For 13 crystals that contain mercury we computed the effective electron mass and effective hole mass at the GLLB-SC level in GPAW. The results are given in the following table. Before these calculations, all structures were relaxed with PBE. The mean atomic mass needs no calculation of this kind, since the formula fixes it.

```
crystal         structure  mean atomic mass (u)  electron mass (mₑ)  hole mass (mₑ)
HgTe               P3_221                 164.1               0.417             0.7
HgSe               P3_221                 139.8               0.603             3.0
ZnCdHgTe3            P3m1                 126.9               0.031             0.1
ZnCdHgTe3              Cm                 126.9               0.038             0.1
MgCd2HgTe4             Cm                 120.0               0.096             0.2
MgZn2Cd3Hg2Te8         C2                 119.6               0.072             0.2
Cu2HgI4             I-42m                 119.3               0.273             0.5
MgHg3SeS3              Pm                 100.2               0.081             0.2
MgHg2SeS2            P3m1                  94.8               0.080             0.2
Mg3Hg3Se5S             Cm                  91.8               0.094             0.3
MgZn2Hg3S6           P3m1                  79.1               0.132             0.4
Zn3HgS4              P3m1                  65.6               0.165             0.5
Zn7HgS8                Pm                  57.2               0.190             0.6
```

- Looking at the effective electron mass, HgSe comes out on top with 0.603 mₑ, and ZnCdHgTe3 (P3m1) comes last with 0.031 mₑ.
- There is a tendency for a larger effective electron mass to come with a larger effective hole mass, with some exceptions.
- For MgCd2HgTe4 against Mg3Hg3Se5S it works the other way: the larger effective electron mass belongs to MgCd2HgTe4 (0.096 mₑ against 0.094 mₑ), but the effective hole mass of MgCd2HgTe4 is smaller (0.2 mₑ against 0.3 mₑ).
- Among the 4 crystals that contain cadmium, the mean effective electron mass comes to 0.059 mₑ. The other crystals reach a mean of 0.226 mₑ.